The following data cover 8 crystals of space group P-43m that contain tellurium. Their band gap, density and lattice parameter a were calculated with revTPSS, using VASP 6.6.1. Unlike the other values, the mean atomic mass is fixed by the formula and was not calculated.

| crystal | band gap (eV) | mean atomic mass (u) | density (g/cm³) | a (Å) |
|---|---|---|---|---|
| Cd4Te3Se | 0.752 | 113.9 | 5.6 | 6.4583 |
| Cd3HgTe4 | 0.459 | 131.0 | 6.2 | 6.5607 |
| Be4Te3Se | 2.000 | 62.2 | 4.9 | 5.5301 |
| Zn4Te3Se | 1.277 | 90.4 | 5.6 | 5.9823 |
| MgHg3Te4 | 0.153 | 142.1 | 6.7 | 6.5536 |
| CdHg3Te4 | 0.000 | 153.1 | 7.2 | 6.5747 |
| Hg4Te3Se | 0.000 | 158.0 | 7.7 | 6.4903 |
| Mg4Te3Se | 2.353 | 69.9 | 3.6 | 6.3504 |

On the whole, a larger band gap goes with a lower density. The band gap drops with every step down the group, as the series Zn4Te3Se 1.277 eV, Cd4Te3Se 0.752 eV, Hg4Te3Se 0.000 eV shows.